The elastic constant C44, bulk modulus and maximum zone-centre phonon frequency without LO shift of crystals that contain sulfur from calculations

We use UPET 0.3.1 with PET-OMAD-S to calculate the elastic constant C44, bulk modulus and maximum zone-centre phonon frequency without LO shift of 19 crystals that contain sulfur. The table shows the results. The column for mean atomic mass needs no calculation, since the formula alone determines it.

```
crystal             C44 (GPa)  mean atomic mass (u)  bulk modulus (GPa)  max. phonon at Γ, no LO shift (cm⁻¹)
Cd2SnPb2S5 (R3m)         36.1                    92                  62                                 237.9
LiIn2CuS4 (I-4)          28.8                    54                  54                                 389.9
GaInS2 (P4/mmm)          20.7                    62                  67                                 239.1
ZnGa4As4S (R3m)          31.7                    68                  65                                 335.1
LiMoS2 (R-3m)            40.0                    42                  81                                 355.3
Hf2W2PbS6 (P4/mmm)       46.6                   102                 103                                 388.6
Be5SeS4 (I-4m2)          74.9                    25                  89                                 642.7
CdS (wurtzite)           14.5                    72                  60                                 293.9
GaAgSnS4 (I-4)           25.1                    61                  34                                 343.9
Mg3Sn3SeS5 (P3m1)        46.4                    56                  64                                 323.1
MgAg2SnS4 (I-4)          22.8                    61                  57                                 341.9
BaHf2W2S6 (P4/mmm)       48.8                    96                 100                                 394.9
IrSbS (P2_13)            76.0                   115                 149                                 356.4
Zn4BeS5 (I-4m2)          51.7                    43                  79                                 562.2
Cd6TeSe2S3 (P31m)        12.6                    88                  53                                 264.3
Mg3Zn3Se5S (P3m1)        13.0                    58                  54                                 333.7
YTi2S4I (P4/mmm)         12.7                    55                  60                                 382.7
BeS (wurtzite)           53.3                    21                  92                                 611.6
Pb3SeS2 (I4/mmm)         11.2                   127                  51                                 176.7
```

The highest elastic constant C44 we find is that of IrSbS, 76.0 GPa, and the lowest elastic constant C44 is that of Pb3SeS2, 11.2 GPa. The elastic constant C44 and the bulk modulus mostly rise together: a higher elastic constant C44 usually comes with a higher bulk modulus. The trend breaks for GaAgSnS4 and YTi2S4I. Although the elastic constant C44 of GaAgSnS4 is higher (25.1 GPa, compared with 12.7 GPa for YTi2S4I), the bulk modulus of GaAgSnS4 is lower (34 GPa, compared with 60 GPa). The same happens with Cd2SnPb2S5 and GaInS2. Cd2SnPb2S5 has the higher elastic constant C44, at 36.1 GPa compared with 20.7 GPa for GaInS2, but its bulk modulus is lower, at 62 GPa against 67 GPa. Be5SeS4 and IrSbS have nearly the same elastic constant C44 (74.9 GPa and 76.0 GPa), but their bulk moduli differ clearly (89 GPa and 149 GPa). Averaged over the 3 crystals that contain beryllium, the elastic constant C44 is 60.0 GPa. For the remaining crystals, the mean is 30.4 GPa.